The table lists the elastic constant C11 and shear modulus of 7 crystals that contain mercury, as calculated with Stillinger-Weber in LAMMPS 22 Jul 2025.

```
crystal,structure,C11 (GPa),shear modulus (GPa)
Hg5Te4Se,I-4m2,66,15
CdHg4Te4Se,R3m,68,16
Zn2HgTe3,P3m1,80,18
Cd3HgTe3S,R3m,77,21
HgS,zinc blende,93,24
Zn3HgTe2SeS,P3m1,121,27
Cd4HgSe2S3,R3m,106,34
```

Among the listed crystals, the shear modulus is highest for Cd4HgSe2S3, at 34 GPa, and lowest for Hg5Te4Se, at 15 GPa. Crystals with a higher elastic constant C11 tend to have a higher shear modulus as well. An exception is found for Zn2HgTe3 and Cd3HgTe3S: the elastic constant C11 of Zn2HgTe3 is higher (80 GPa against 77 GPa), yet its shear modulus is lower (18 GPa against 21 GPa). Among the listed crystals, 4 contain sulfur. Their mean shear modulus is 26 GPa, against 16 GPa for the others.